### Crystals that contain germanium: Debye temperature, Young's modulus and band gap

This brief covers 7 crystals that contain germanium. Their Debye temperature, Young's modulus and band gap, as listed in the table, were calculated with r2SCAN in VASP 6.6.1.

| crystal | elastic Debye temperature (K) | Young's modulus (GPa) | band gap (eV) |
|---|---|---|---|
| GeSnO4 (Pmmm) | 624.89 | 292 | 1.51 |
| GeO2 (C2/m) | 636.23 | 255 | 2.97 |
| ZrMnIrGe (F-43m) | 372.12 | 228 | 0.79 |
| SiGe (I2_12_12_1) | 475.26 | 151 | 0.64 |
| Mg2Ge (P4/nmm) | 385.42 | 84 | 0.00 |
| Ba6GeSnO2 (Fm-3m) | 235.32 | 68 | 0.00 |
| CsGeI2Cl (P4/mmm) | 175.67 | 35 | 0.56 |

In general, the band gap is larger where the Young's modulus is higher, although the trend is not strict. Mg2Ge and CsGeI2Cl run against this tendency. The Young's modulus of Mg2Ge is higher (84 GPa against 35 GPa), yet its band gap is smaller (0.00 eV against 0.56 eV). Separating the table into the 3 crystals that contain oxygen and the rest gives mean values of band gap of 1.49 eV and 0.50 eV, respectively.